### Data brief: net spin moment per atom and work function of films with (0001) faces

The net spin moment per atom and work function of 14 films with (0001) faces were computed at the r2SCAN level with VASP 6.6.1. The table below gives the results. The calculations used structures relaxed beforehand with PBEsol.

| crystal | crystal structure | film | net moment per atom (μB) | work function (eV) |
|---|---|---|---|---|
| Ce2O3(0001) | – | 12 Å, O at the surface | 0.400 | 2.5 |
| TaCo3(0001) | R-3m | 10.3 Å | 0.555 | 4.9 |
| FeRu2(0001) | – | 13 Å, Fe at the surface | 0.958 | 4.6 |
| VAlO3(0001) | R-3 | 9.1 Å | 0.400 | 3.5 |
| CoNiPt(0001) | – | 12 Å, Pt at the surface | 0.937 | 5.0 |
| Fe3Ni2(0001) | R-3m | 12.1 Å | 2.027 | 3.6 |
| Ni(0001) | hcp | 18.1 Å | 0.716 | 4.9 |
| VSi2(0001) | P6_222 | 6.3 Å | 0.358 | 4.2 |
| Li2Mn(0001) | – | 15 Å, Mn at the surface | 1.480 | 3.6 |
| TiCoO3(0001) | R-3 | 13.8 Å | 0.600 | 4.6 |
| GaFe3(0001) | P6_3/mmc | 6.2 Å | 1.915 | 4.8 |
| CoNi2(0001) | P-3m1 | 6.0 Å | 1.086 | 4.7 |
| Fe2O3(0001) | R-3c | 8.8 Å | 0.955 | 3.3 |
| Mn3Sn(0001) | P6_3/mmc | 4.2 Å | 2.688 | 4.2 |

The work function and the net spin moment per atom showed no evident connection across these crystals. Mn3Sn(0001) had the largest net spin moment per atom, at 2.688 μB, and VSi2(0001) the smallest, at 0.358 μB. The 4 crystals that contain oxygen had a mean net spin moment per atom of 0.589 μB. The others had a mean of 1.272 μB.